Calculations with SCAN in VASP 6.6.1 gave the band gaps of 8 crystals that contain caesium, which are listed here. Prior to these calculations, the structures were relaxed with LDA. The mean atomic mass in the table is taken from the chemical formula, not from the calculations.

| crystal | structure | mean atomic mass (u) | band gap (eV) |
|---|---|---|---|
| CsPb2I5 | I4/mcm | 147.73 | 2.18 |
| CsPb2Br5 | I4/mcm | 118.35 | 3.28 |
| Cs2ICl | R-3m | 107.04 | 4.68 |
| CsPb2Cl5 | I4/mcm | 90.57 | 4.08 |
| Cs2TlBiF6 | Fm-3m | 79.32 | 2.82 |
| Cs2InBiF6 | Fm-3m | 70.36 | 1.76 |
| Cs2AgBiF6 | Fm-3m | 69.67 | 2.88 |
| Cs2RbBiF6 | Fm-3m | 67.43 | 5.16 |

The band gap ranges from 1.76 eV for Cs2InBiF6 to 5.16 eV for Cs2RbBiF6. In these data, the band gap gives no clear indication of the mean atomic mass. Moving down the group in the series CsPb2Cl5 4.08 eV, CsPb2Br5 3.28 eV, CsPb2I5 2.18 eV, the band gap drops at each step.